The 14 point defects in crystals that contain tungsten in the table were treated with PET-OMat-S in UPET 0.3.1, and their distance to the site's neighbours and change in volume per atom are given as calculated.

| crystal | crystal structure | defect | mean distance to neighbours (Å) | change in volume (%) |
|---|---|---|---|---|
| ZrWN2 | P-6m2 | Ti-doped, cell of 32 atoms | 2.05 | -1.4 |
| VWN2 | Pmm2 | Nb-doped, cell of 32 atoms | 2.18 | 1.6 |
| Nb2W3C2N3 | P3m1 | 12.5% Hf | 2.34 | 0.4 |
| ZrW2 | cubic Laves | 25% Sc | 3.21 | -0.2 |
| ReW | Cmmm | 6.25% Mn | 2.73 | -0.6 |
| CaWO4 | I4_1/a | 25% Mg | 2.37 | -4.2 |
| WN | WC type | Ni-doped, cell of 36 atoms | 2.27 | -0.9 |
| TiWSi2Ge2 | F222 | 25% V | 2.86 | -0.8 |
| TaWMo2 | P2/m | 12.5% Ti | 2.78 | 0.0 |
| WMo3N4 | P-3m1 | B-doped, cell of 32 atoms | 2.21 | 0.7 |
| WO3 | P6/mmm | 16.7% Ti | 1.95 | 0.4 |
| Re3W4 | I4mm | 25% Ta | 2.79 | 1.6 |
| W3Si5Ge | Fmm2 | Zr-doped, cell of 27 atoms | 2.71 | 2.1 |
| V3WO8 | Pmm2 | 12.5% N | 1.94 | -2.5 |

Ranked by distance to the site's neighbours, the crystals show no orderly sequence in change in volume per atom. A mean distance to the site's neighbours of 2.09 Å is found for the 3 crystals that contain oxygen, compared with 2.56 Å for all others.

ReW with 6.25% Mn and Zr-doped W3Si5Ge have nearly the same distance to the site's neighbours, 2.73 Å and 2.71 Å, but clearly different values of change in volume per atom, -0.6 % and 2.1 %. Among these crystals, the distance to the site's neighbours is largest for ZrW2 with 25% Sc (3.21 Å) and smallest for V3WO8 with 12.5% N (1.94 Å).